This table records the substitution energy and distance to the site's neighbours calculated for 6 niobium-doped crystals that contain sulfur. The unnamed code was used with PBE throughout.

| crystal | crystal structure | defect | substitution energy (eV) | mean distance to neighbours (Å) |
|---|---|---|---|---|
| ZrHf2Se4S2 | – | Nb-doped, sheet, cell of 27 atoms | 2.0 | 2.616 |
| Ti2SeS | Imm2 | Nb-doped, cell of 32 atoms | 0.9 | 2.572 |
| TaS2 | – | Nb-doped, sheet, cell of 36 atoms | -0.1 | 2.529 |
| Ta3S2 | Aem2 | Nb-doped, cell of 40 atoms | -0.1 | 2.475 |
| ReMoTe2S2 | Imm2 | Nb-doped, cell of 24 atoms | -0.4 | 2.394 |
| FeCu2GeS4 | I-42m | Nb-doped, cell of 32 atoms | -0.9 | 2.346 |

The distance to the site's neighbours ranged from 2.346 Å for Nb-doped FeCu2GeS4 to 2.616 Å for Nb-doped ZrHf2Se4S2. The distance to the site's neighbours tended to follow the substitution energy. Crystals whose substitution energy was higher generally showed a larger distance to the site's neighbours. The defects were neutral, and their energies were for atoms exchanged with the pure elements.